For 11 crystals of space group P-3m1, we calculate the density, shear modulus, Poisson's ratio and transverse speed of sound with PET-OMat-S, running the calculations in UPET, and collect the results in the table below.

```
crystal     density (g/cm³)  shear modulus (GPa)  Poisson's ratio  transverse speed of sound (km/s)
InCu2Ag               8.756                19.09           0.3934                             1.477
MgPb2Te2Se            6.984                21.27           0.2850                             1.745
SrAg2S2               5.388                22.25           0.3240                             2.032
Cu2AuSn3              9.046                25.21           0.3487                             1.669
Ni2RuSi6              5.110                31.47           0.4031                             2.482
Zr8Al4CN3             5.516                82.40           0.2297                             3.865
ZrHfN2               10.392               141.04           0.2513                             3.691
HfNbN2               11.022               152.37           0.2745                             3.718
ZrHf3Al4N8            8.387               159.64           0.2217                             4.363
Ta2MoC3              12.468               169.19           0.2720                             3.684
HfWN2                14.733               181.26           0.2549                             3.507
```

Crystals with a higher Poisson's ratio mostly have a lower transverse speed of sound. With a Poisson's ratio of 0.4031, Ni2RuSi6 outranks MgPb2Te2Se at 0.2850. Its transverse speed of sound, however, comes out higher: 2.482 km/s for Ni2RuSi6 against 1.745 km/s for MgPb2Te2Se. Among the crystals, 5 contain nitrogen. Their mean transverse speed of sound is 3.829 km/s, against 2.182 km/s for all the others.